### Work function and surface energy for a set of films with (001) faces

Listed here are 9 films with (001) faces with their work function and surface energy, all calculated at the PBEsol level using Quantum ESPRESSO.

```
crystal       crystal structure    film  work function (eV)  surface energy (J/m²)
PdSe2(001)                 Pa-3  12.7 Å                4.89                   0.35
NaTl(001)                 Fd-3m  15.0 Å                3.06                   0.41
Li(001)                     fcc   6.5 Å                3.20                   0.51
MnO(001)              rock salt   4.3 Å                3.09                   0.60
PdSb2(001)                 C2/c   9.0 Å                4.50                   0.83
NiRuGe2(001)               P2_1   4.7 Å                4.78                   1.27
HfN(001)              rock salt  13.6 Å                2.38                   1.69
Ti(001)                     fcc  12.3 Å                4.15                   1.80
Co2Ni3(001)                Immm  12.2 Å                4.50                   2.99
```

Of these crystals, Co2Ni3(001) has the highest surface energy, at 2.99 J/m², whilst PdSe2(001) has the lowest surface energy, at 0.35 J/m². The surface energy and the work function do not appear to be related here in any clear way.